**Maximum zone-centre phonon frequency without LO shift, minimum optical phonon frequency and elastic constant C11 for a set of crystals of two elements**

The following table collects the calculated maximum zone-centre phonon frequency without LO shift, minimum optical phonon frequency and elastic constant C11 of 11 crystals of two elements. The calculations were carried out in LAMMPS at the MEAM level.

| crystal | max. phonon at Γ, no LO shift (cm⁻¹) | min. optical phonon at Γ (cm⁻¹) | C11 (GPa) |
|---|---|---|---|
| CoCu2 (I4/mmm) | 213.5 | 146.8 | 254.5 |
| MnFe2 (CdI2 type) | 255.6 | 143.5 | 259.5 |
| NiPd (P-3m1) | 258.0 | 67.5 | 302.1 |
| Co2Ni (CdI2 type) | 268.3 | 138.8 | 338.8 |
| Ti7V (P-6m2) | 279.7 | 52.5 | 162.4 |
| Al3Co (P-6m2) | 313.5 | 105.1 | 170.6 |
| Mn3Ni5 (Im-3m) | 315.9 | −87.0 | 121.3 |
| Al4Co (R-3m) | 343.4 | 104.0 | 174.2 |
| Al3Fe4 (I4/mmm) | 357.9 | 100.9 | 132.3 |
| AlN (wurtzite) | 802.8 | 195.4 | 328.1 |
| SiC (wurtzite) | 1250.1 | 256.8 | 471.5 |

The minimum optical phonon frequency and the elastic constant C11 tend to rise together across the table. An exception is Al3Co compared with NiPd. Although Al3Co has the higher minimum optical phonon frequency, 105.1 cm⁻¹ against 67.5 cm⁻¹, its elastic constant C11 of 170.6 GPa is lower than the 302.1 GPa of NiPd. The highest elastic constant C11 in the table belongs to SiC, with 471.5 GPa, and the lowest to Mn3Ni5, with 121.3 GPa. A negative entry in the table is to be read as an imaginary frequency. It follows that the corresponding structure does not represent a stable form.